For 14 point defects in crystals that contain chromium, the change in volume per atom and maximum atomic spin moment were computed with r2SCAN in the unnamed code, and the results appear in the table.

```
crystal     crystal structure                      defect  change in volume (%)  max. spin moment of an atom (μB)
MgCrF6                    R-3  In-doped, cell of 32 atoms                   4.4                             1.495
VCr2AlO6                   R3  Sn-doped, cell of 40 atoms                   3.0                             2.478
CrMo3N4                 P-3m1  In-doped, cell of 32 atoms                   3.0                             2.207
MgCr2O4              I4_1/amd   F-doped, cell of 28 atoms                   1.7                             2.694
Rb3Cr2Cl9            P6_3/mmc   W-doped, cell of 28 atoms                   0.7                             2.648
Li2CrO4                  Cmcm                       25% V                   0.7                             0.258
CrCo2Si               Heusler  Ga-doped, cell of 32 atoms                   0.5                             2.044
NaCrS2                   R-3m   P-doped, cell of 28 atoms                   0.4                             2.812
CrTe                NiAs type                    8.33% Br                   0.3                             3.924
VCrO3                     R3c  Mn-doped, cell of 40 atoms                   0.2                             3.697
CrFeO3                    R-3  Co-doped, cell of 40 atoms                  -0.4                             3.766
CrBO3                    R-3c  Fe-doped, cell of 40 atoms                  -0.8                             2.477
MnCrSb2                  Pnnm  Fe-doped, cell of 32 atoms                  -0.8                             3.888
MgMnCr4Se8              F-43m  Co-doped, cell of 28 atoms                  -1.5                             4.361
```

At one end of the range was In-doped MgCrF6, with a change in volume per atom of 4.4 %. At the other was Co-doped MgMnCr4Se8, with -1.5 %. Crystals with a larger change in volume per atom mostly had a smaller maximum atomic spin moment. The tendency did not hold for P-doped NaCrS2 and Fe-doped CrBO3. Although P-doped NaCrS2 had the larger change in volume per atom, 0.4 % against -0.8 %, its maximum atomic spin moment was larger (2.812 μB against 2.477 μB).